### Volume per atom, density and formation energy of crystals that contain hafnium

Calculations with MACE-MPA-0 in MACE 0.3.16 gave the volume per atom, density and formation energy listed here for 17 crystals that contain hafnium. Unlike the other columns, the mean atomic mass follows directly from each formula.

\begin{tabular}{lrrrr}
\hline
crystal & volume per atom (Å³) & density (g/cm³) & formation energy (eV/atom) & mean atomic mass (u) \\
\hline
HfTaSiGe (Pm) & 16.65 & 11.5 & -0.4781 & 115.04 \\
ZrHf2CN2 (P-3m1) & 12.05 & 11.2 & -1.5569 & 81.37 \\
Hf4AlCdC2 (P-6m2) & 17.14 & 10.6 & -0.6768 & 109.67 \\
Hf2N2O (Cc) & 12.59 & 10.6 & -2.2794 & 80.20 \\
HfTiN2 (P4/mmm) & 10.76 & 9.8 & -1.7802 & 63.59 \\
ZrHf2O6 (P-3m1) & 11.07 & 9.1 & -3.5901 & 60.47 \\
Zr4Hf2C3N3 (Cm) & 12.38 & 8.9 & -1.4210 & 66.66 \\
Hf3TiO8 (Amm2) & 11.02 & 8.9 & -3.5088 & 59.28 \\
Zr2HfPb3O9 (Pm) & 15.04 & 8.3 & -2.6350 & 75.10 \\
HfGeO4 (I4\_1/a) & 10.55 & 8.3 & -2.7752 & 52.52 \\
ZrHfO4 (Pban) & 11.54 & 8.0 & -3.5875 & 55.62 \\
Zr2HfTiN2 (Amm2) & 15.13 & 8.0 & -1.2498 & 72.80 \\
Hf3SnO8 (P-1) & 14.20 & 7.6 & -3.2174 & 65.18 \\
HfSiO4 (I4\_1md) & 10.30 & 7.3 & -3.0938 & 45.10 \\
Sr2HfPbO6 (Amm2) & 15.05 & 7.2 & -2.6435 & 65.69 \\
Ba3HfTi2O9 (P4/mmm) & 13.73 & 6.7 & -3.3131 & 55.35 \\
ZrHfV2Si4 (Pmm2) & 15.66 & 6.4 & -0.4334 & 60.49 \\
\hline
\end{tabular}

Crystals with a higher mean atomic mass mostly have a higher formation energy as well. Compare Hf2N2O and ZrHfV2Si4: the mean atomic mass is 80.20 u for Hf2N2O and 60.49 u for ZrHfV2Si4, while the formation energy is −2.2794 eV/atom and −0.4334 eV/atom. So the crystal with the higher mean atomic mass here has the lower formation energy.